# Minimum optical phonon frequency, mean nearest-neighbour distance, maximum zone-centre phonon frequency without LO shift and elastic constant C11 of crystals that contain hydrogen, computed values

All minimum optical phonon frequency, mean nearest-neighbour distance, maximum zone-centre phonon frequency without LO shift and elastic constant C11 values for the 9 crystals that contain hydrogen below were calculated in SevenNet 0.13.0 at the SevenNet-l3i5 level.

| crystal | min. optical phonon at Γ (cm⁻¹) | mean nearest-neighbour distance (Å) | max. phonon at Γ, no LO shift (cm⁻¹) | C11 (GPa) |
|---|---|---|---|---|
| La2HC (R-3m) | 82.4 | 2.67 | 486 | 101 |
| CsKHCl (P4mm) | 47.3 | 2.92 | 576 | 30 |
| MgGaHC (P4/mmm) | −624.4 | 2.20 | 630 | 232 |
| MgInHC (P4/mmm) | −423.9 | 2.15 | 708 | 122 |
| LaH2 (fluorite) | 447.0 | 2.45 | 828 | 72 |
| ErH2 (fluorite) | 813.7 | 2.22 | 1199 | 130 |
| LuH2 (fluorite) | 869.3 | 2.17 | 1252 | 106 |
| CrH2 (fluorite) | 690.0 | 1.78 | 1322 | 316 |
| KBe2BH2O3 (R32) | 76.5 | 1.58 | 2060 | 211 |

In general, a higher elastic constant C11 goes along with a smaller mean nearest-neighbour distance in this set. MgGaHC and MgInHC go against this: MgGaHC has the higher elastic constant C11 of the two (232 GPa against 122 GPa), yet its mean nearest-neighbour distance is larger (2.20 Å against 2.15 Å).

A further exception concerns ErH2 and LuH2: ErH2 has the higher elastic constant C11 of the two, 130 GPa against 106 GPa, yet its mean nearest-neighbour distance is larger than that of LuH2, with 2.22 Å compared with 2.17 Å. Among the entries, CrH2 has the highest elastic constant C11 at 316 GPa, while CsKHCl has the lowest, at 30 GPa.

Negative values in the frequency column denote imaginary phonon modes. A structure with such a mode is not stable in the arrangement tabulated.